## Results for crystals that contain zinc: shear modulus and effective hole mass

The table lists shear modulus and effective hole mass for 10 crystals that contain zinc, all calculated with PBE in VASP.

| crystal | structure | shear modulus (GPa) | hole mass (mₑ) |
|---|---|---|---|
| Ca3ZnO4 | P-6m2 | 30.0 | 2.08 |
| CaZnO2 | P-6m2 | 34.4 | 1.17 |
| MgSc4ZnO8 | F-43m | 74.3 | 1.09 |
| MgZnO2 | P-4m2 | 43.9 | 0.80 |
| CaMgZnN2 | P2/c | 74.5 | 0.41 |
| Mg2Zn2TeSe3 | Fmm2 | 19.1 | 0.36 |
| Zn5CdSe2S4 | P3m1 | 27.2 | 0.34 |
| CdZnS2 | P-4m2 | 23.9 | 0.33 |
| ZnCdSeS | R3m | 21.4 | 0.25 |
| Mg2ZnHgTe4 | R3m | 14.1 | 0.18 |

A tendency showed between effective hole mass and shear modulus: the two mostly rose together. Against this tendency, Ca3ZnO4 had a larger effective hole mass than CaMgZnN2 (2.08 mₑ and 0.41 mₑ) but a lower shear modulus (30.0 GPa and 74.5 GPa). The effective hole mass ranged from 0.18 mₑ for Mg2ZnHgTe4 to 2.08 mₑ for Ca3ZnO4. A mean effective hole mass of 1.29 mₑ was found for the 4 crystals that contain oxygen, and of 0.31 mₑ for the others.